### Table of minimum direct gap and volume per atom for crystals that contain sulfur

For 19 crystals that contain sulfur, the minimum direct gap and volume per atom below were calculated with PW91 using GPAW 26.7.0.

| crystal | structure | minimum direct gap (eV) | volume per atom (Å³) |
|---|---|---|---|
| K4SnS4 | P-43m | 1.9 | 31.44 |
| PbS | rock salt | 0.4 | 26.90 |
| Tl2SnAs2S6 | P-3 | 1.1 | 26.78 |
| HfTl2As2S6 | P-3 | 1.9 | 26.53 |
| Au2S | Pn-3m | 1.8 | 25.65 |
| TiTl2As2S6 | P-3 | 1.0 | 25.24 |
| Mg2SeS | P-4m2 | 2.8 | 24.87 |
| Mg3HgSeS3 | P3m1 | 0.8 | 24.84 |
| MgS | wurtzite | 3.4 | 22.99 |
| ZnPbS2 | R-3m | 0.9 | 21.33 |
| ZrS2 | P4_2/nmc | 0.9 | 20.75 |
| ZnS | wurtzite | 2.1 | 20.11 |
| Al2HgS4 | spinel | 1.4 | 20.10 |
| Al2CdS4 | spinel | 2.5 | 19.85 |
| GaCuS2 | I-42d | 0.6 | 19.36 |
| ZnAl2S4 | spinel | 2.5 | 18.31 |
| NaNbS2 | P6_3/mmc | 1.4 | 18.05 |
| CuBS2 | I-42d | 1.8 | 14.33 |
| FeS2 | Pnnm | 1.2 | 13.70 |

The minimum direct gap is largest for MgS and smallest for PbS, at 3.4 eV and 0.4 eV. Across these crystals, minimum direct gap and volume per atom vary without a clear connection. The minimum direct gap averages 2.3 eV among the 3 crystals that contain magnesium and 1.5 eV among the others.